## Calculated elastic constant C11 and density of crystals that contain silver

The following table holds calculated values. It gives the elastic constant C11 and density for 6 crystals that contain silver. The calculations used r2SCAN+D3(BJ) in GPAW 26.7.0.

| crystal | structure | C11 (GPa) | density (g/cm³) |
|---|---|---|---|
| Zn2AgAu | Heusler | 142.9 | 11.82 |
| Li3Ag | Fm-3m | 30.2 | 3.32 |
| Cd2AgAu | Heusler | 111.1 | 12.00 |
| Na2Ag2TeSe | P4mm | 72.6 | 5.65 |
| AgCl | rock salt | 81.9 | 5.71 |
| LiMg2Ag | Heusler | 72.3 | 3.81 |

The table shows a tendency. The elastic constant C11 mostly grows with the density. Cd2AgAu and Zn2AgAu form an exception. Cd2AgAu has the higher density of the two, with 12.00 g/cm³ against 11.82 g/cm³. Its elastic constant C11, however, is lower, with 111.1 GPa against 142.9 GPa. Zn2AgAu has the highest elastic constant C11 in the table, at 142.9 GPa. Li3Ag has the lowest, at 30.2 GPa.